Here we look at 9 crystals of space group Pmn2_1. For each one the table gives density, formation energy and net spin moment per atom, calculated with PBEsol using VASP.

```
crystal,density (g/cm³),formation energy (eV/atom),net moment per atom (μB)
TiSiN,4.159,-0.638,0.19
Fe3CoB4,7.283,-0.447,0.41
VFeAs2,7.508,-0.376,0.60
Li2AlFeO4,3.185,-2.170,0.62
Mn2GeB,7.446,-0.081,0.79
MnGaFeBi,9.854,0.175,1.18
FeCoNiCu,9.101,0.077,1.18
Cr2SbAs,7.372,0.024,1.20
Co6NiPd,9.807,0.053,1.38
```

Co6NiPd has the largest net spin moment per atom in the table, 1.38 μB. At the other end, TiSiN has the smallest net spin moment per atom, 0.19 μB. The net spin moment per atom and the formation energy tend to move together. A crystal with a larger net spin moment per atom usually has a higher formation energy as well. Li2AlFeO4 and Fe3CoB4 go against this tendency. Li2AlFeO4 has the larger net spin moment per atom of the two (0.62 μB and 0.41 μB), but its formation energy of −2.170 eV/atom is lower than that of Fe3CoB4, which is −0.447 eV/atom.